For this comparison I took 8 crystals of three elements and calculated their mean nearest-neighbour distance and formation energy with PET-OMAD-S, using UPET.

```
crystal  structure  mean nearest-neighbour distance (Å)  formation energy (eV/atom)
Zr4CN3        Cmmm                               2.2847                     -1.7535
In4As3P       Amm2                               2.5938                     -0.1954
Al3InN4       Pmmm                               2.0506                     -0.8506
ScBN2           Cm                               1.5650                     -1.0893
GaAl3N4         Cm                               1.8984                     -1.2700
Ag3SBr          R3                               2.5482                     -0.1618
B6PN5         P31m                               1.6118                     -0.8917
SiPbSb2        R3m                               2.7845                      0.3446
```

Of all the crystals in the table, SiPbSb2 has the largest mean nearest-neighbour distance, 2.7845 Å. The smallest mean nearest-neighbour distance, 1.5650 Å, belongs to ScBN2. The mean nearest-neighbour distance and the formation energy largely move in step: the larger the one, the higher the other, as a rule. Zr4CN3 and B6PN5 break the pattern. With 2.2847 Å, Zr4CN3 has the larger mean nearest-neighbour distance (against 1.6118 Å for B6PN5), while its formation energy of -1.7535 eV/atom is lower than the -0.8917 eV/atom of B6PN5.